The table lists the mean nearest-neighbour distance, density and formation energy of 12 crystals that contain rhodium, calculated with PET-OMAD-S in UPET 0.3.1. The mean atomic masses are determined by the formulas, not by the calculations.

| crystal | mean nearest-neighbour distance (Å) | mean atomic mass (u) | density (g/cm³) | formation energy (eV/atom) |
|---|---|---|---|---|
| PtRhPb4 (Cmme) | 2.90 | 187.8 | 13.9 | −0.0961 |
| TaNbRh6 (P4/mmm) | 2.72 | 111.4 | 13.0 | −0.5884 |
| HfInRh2 (Heusler) | 2.77 | 124.8 | 12.6 | −0.7645 |
| VRh12Sb3 (Im-3m) | 2.69 | 103.2 | 11.8 | −0.3003 |
| Rh2Sn (Pnma) | 2.64 | 108.2 | 11.6 | −0.3913 |
| RhGe (P2_13) | 2.45 | 87.8 | 10.3 | −0.5749 |
| La2InRh2 (P4/mbm) | 2.89 | 119.7 | 8.8 | −0.7071 |
| AlRh (CsCl type) | 2.57 | 64.9 | 8.2 | −1.0967 |
| Al2RhRu (P4/mmm) | 2.56 | 64.5 | 8.2 | −0.8973 |
| Ti2Zn5Rh (I4/mmm) | 2.66 | 65.7 | 7.7 | −0.2731 |
| NbRhSi (half-Heusler) | 2.53 | 74.6 | 7.5 | −0.6803 |
| Rh2SbSe8 (P-1) | 2.50 | 87.2 | 6.9 | −0.2771 |

No crystal in the table exceeds the density of PtRhPb4, which is 13.9 g/cm³, and none falls below that of Rh2SbSe8, which is 6.9 g/cm³. With some exceptions, the crystals with higher densities are also those with higher mean atomic masses. The tendency does not hold for Al2RhRu and Rh2SbSe8. The density of Al2RhRu, 8.2 g/cm³, is higher than that of Rh2SbSe8, 6.9 g/cm³, but its mean atomic mass, 64.5 u, is lower than the 87.2 u of Rh2SbSe8. Although its atoms are heavier on average, Rh2SbSe8 is the less dense of the two. Its atoms take up more room, 21.021 Å³ compared with 13.103 Å³ for Al2RhRu. Since density is mean atomic mass over volume per atom, this difference in volume decides the result.